Computed formation energy and elastic constant C11 of selected crystals of space group P-6 that contain germanium

The formation energy and elastic constant C11 of 7 crystals of space group P-6 that contain germanium were computed with MACE, using MACE-MPA-0, and are shown in the following table.

| crystal | formation energy (eV/atom) | C11 (GPa) |
|---|---|---|
| Ni6SiGeSn | -0.3064 | 201.29 |
| Pt6SiGe2 | -0.4354 | 220.15 |
| Zr3Co3SiGe2 | -0.6997 | 242.32 |
| Pd3Pt3Si2Ge | -0.6444 | 250.71 |
| Ta3Co3SiGe2 | -0.4392 | 291.51 |
| Pd3Ir3Si2Ge | -0.4940 | 319.83 |
| Co3W3SiGe2 | -0.1146 | 339.10 |

For this set of crystals, the formation energy and the elastic constant C11 appear to vary independently of each other. Although Pt6SiGe2 and Ta3Co3SiGe2 agree closely in formation energy (-0.4354 eV/atom, -0.4392 eV/atom), they differ clearly in elastic constant C11 (220.15 GPa, 291.51 GPa).

Whether each of these crystals can be made is not something these calculations answer. Some of them exist only on paper.